Below you will find 9 crystals of four elements. Their density, formation energy and volume per atom were calculated with PBE+D3(BJ), and GPAW 26.7.0 was the program used. Unlike the other columns, the mean atomic mass comes from the formula alone, not from the calculations.

| crystal | structure | density (g/cm³) | mean atomic mass (u) | formation energy (eV/atom) | volume per atom (Å³) |
|---|---|---|---|---|---|
| GaCuSb2Te5 | P3m1 | 7.0 | 113 | -0.1107 | 26.756 |
| ScNbTe2Se2 | P-6m2 | 6.2 | 92 | -0.7673 | 24.608 |
| Ta2NbTe4Se2 | Cm | 8.8 | 125 | -0.5528 | 23.510 |
| ZrHfSe2S2 | P3m1 | 5.9 | 82 | -1.5212 | 22.965 |
| VPbSe3S | P3m1 | 6.6 | 88 | -0.2855 | 22.109 |
| Zr2TiSe2S4 | P-3m1 | 4.5 | 57 | -1.4569 | 21.270 |
| ZrVSe2S2 | Pm | 5.0 | 61 | -1.1167 | 20.130 |
| W3MoSe3S5 | Pm | 7.9 | 87 | -0.8324 | 18.257 |
| YAgNF | P3m1 | 5.7 | 57 | -0.9834 | 16.593 |

One trend stands out: when the mean atomic mass is higher, the density is in most cases higher too. Looking closely, ScNbTe2Se2 and W3MoSe3S5 do not fit the pattern. The mean atomic mass is 92 u for ScNbTe2Se2 and 87 u for W3MoSe3S5, while the density is 6.2 g/cm³ for ScNbTe2Se2 and 7.9 g/cm³ for W3MoSe3S5, so the density of ScNbTe2Se2 is lower. Although the atoms of ScNbTe2Se2 are heavier than those of W3MoSe3S5, they take up more room (24.608 Å³ against 18.257 Å³ per atom). Density is mean atomic mass over volume per atom, and here the larger volume outweighs the larger mass, so ScNbTe2Se2 is less dense. The highest density belongs to Ta2NbTe4Se2, at 8.8 g/cm³. At the other end sits Zr2TiSe2S4, whose density of 4.5 g/cm³ is the lowest in the table. The 3 crystals that contain zirconium have a mean density of 5.1 g/cm³. For the others, the mean is 7.0 g/cm³.